For 9 crystals that contain indium we calculated the elastic constant C44 and minimum optical phonon frequency with PET-OMat-S, using UPET 0.3.1. The results are collected in the table below.

| crystal | C44 (GPa) | min. optical phonon at Γ (cm⁻¹) |
|---|---|---|
| Li4In2CoPd (R3m) | 19.5 | 64.2 |
| GaIn4Sb2As3 (R3m) | 21.0 | 27.3 |
| In5As3P2 (R3m) | 24.7 | 33.3 |
| AlIn6As3P4 (R3m) | 26.3 | 27.6 |
| In2Cu9Sn (P-3m1) | 27.1 | 63.5 |
| GaIn4P5 (R3m) | 29.5 | 39.9 |
| Ta2InMo (Heusler) | 31.8 | 85.2 |
| Al2GaIn2N5 (R3m) | 70.0 | 65.0 |
| Al4InN5 (R-3m) | 144.8 | 114.0 |

Sorting by elastic constant C44 and by minimum optical phonon frequency gives broadly similar orders, since crystals with a higher elastic constant C44 tend to have a higher minimum optical phonon frequency. AlIn6As3P4 and Li4In2CoPd go against this tendency. The elastic constant C44 of AlIn6As3P4 (26.3 GPa) is higher than that of Li4In2CoPd (19.5 GPa), yet its minimum optical phonon frequency (27.6 cm⁻¹) is lower than the minimum optical phonon frequency of Li4In2CoPd (64.2 cm⁻¹). The minimum optical phonon frequency spans a range from 27.3 cm⁻¹ for GaIn4Sb2As3 up to 114.0 cm⁻¹ for Al4InN5.